### Energy above the bulk and band gap of single layers, calculated values

Using PBE+D3(BJ) in ABINIT 10.8.3, we calculated the energy above the bulk and band gap of 12 single layers, which the table below summarizes.

| crystal | energy above the bulk (J/m²) | band gap (eV) |
|---|---|---|
| MgBr2 | 0.20 | 4.85 |
| ZnCdCl4 | 0.20 | 4.08 |
| LiHO | 0.43 | 3.95 |
| MgI2 | 0.22 | 3.64 |
| SnO | 0.39 | 2.58 |
| LiBiBr4 | 0.20 | 2.54 |
| Bi2TeSe2 | 0.42 | 1.18 |
| Bi2S3 | 0.35 | 1.15 |
| SnSe2 | 0.37 | 0.73 |
| SbP2 | 0.91 | 0.00 |
| AgF2 | 0.55 | 0.00 |
| In2Te3 | 0.55 | 0.00 |

A larger band gap is, in most cases, accompanied by a lower energy above the bulk. Compared with Bi2S3, LiHO has a larger band gap (3.95 eV against 1.15 eV) but a higher energy above the bulk (0.43 J/m² against 0.35 J/m²), contrary to the trend.